**Crystals that contain lutetium and their minimum optical phonon frequency and volume per atom**

We calculated the minimum optical phonon frequency and volume per atom of 8 crystals that contain lutetium with PET-MAD-S 1.6, using UPET 0.3.1, and collected the results in the table.

```
crystal	min. optical phonon at Γ (cm⁻¹)	volume per atom (Å³)
LuRuB (P-62m)	49.99	14.03
LuInCu2 (Heusler)	120.47	17.09
Lu6InAu (Pm-3)	13.62	24.75
LuAuPF (R3m)	77.80	16.36
NaLuO2 (R-3m)	139.52	12.95
Lu2AlAs3 (P-6m2)	44.24	21.82
LuZrNbAl (Pmm2)	61.10	20.99
LuSc2AlN4 (I-4m2)	-155.40	11.14
```

Among these crystals, LuSc2AlN4 has the smallest volume per atom (11.14 Å³) and Lu6InAu the largest (24.75 Å³). There is no clear tendency between volume per atom and minimum optical phonon frequency among these crystals.

A negative value in this phonon table marks an imaginary frequency, and an imaginary frequency means the structure is unstable in this form.